Below are the density of states near the Fermi level, volume per atom and density of 9 elemental crystals, all computed with HSE06 using the unnamed code.

<table>
<tr><th>crystal</th><th>structure</th><th>DOS within 0.2 eV of the Fermi level (states/eV per atom)</th><th>volume per atom (Å³)</th><th>density (g/cm³)</th></tr>
<tr><td>Bi</td><td>R-3m</td><td>0.0</td><td>36.01</td><td>9.6</td></tr>
<tr><td>In</td><td>bcc</td><td>0.4</td><td>27.05</td><td>7.0</td></tr>
<tr><td>Ti</td><td>P6/mmm</td><td>0.4</td><td>16.92</td><td>4.7</td></tr>
<tr><td>W</td><td>Ibam</td><td>0.7</td><td>16.21</td><td>18.8</td></tr>
<tr><td>Mo</td><td>Ibam</td><td>0.9</td><td>15.68</td><td>10.2</td></tr>
<tr><td>Pt</td><td>I4/mmm</td><td>0.9</td><td>15.29</td><td>21.2</td></tr>
<tr><td>Pt</td><td>fcc</td><td>1.4</td><td>15.12</td><td>21.4</td></tr>
<tr><td>Ir</td><td>hcp</td><td>0.9</td><td>14.03</td><td>22.8</td></tr>
<tr><td>Ru</td><td>hcp</td><td>0.6</td><td>13.20</td><td>12.7</td></tr>
</table>

- On the whole, the density of states near the Fermi level is higher where the density is higher.
- Compare W and Mo: the density of W is higher (18.8 g/cm³ against 10.2 g/cm³), but its density of states near the Fermi level is lower (0.7 states/eV per atom against 0.9 states/eV per atom).
- Of all entries, Ir has the highest density (22.8 g/cm³) and Ti the lowest density (4.7 g/cm³).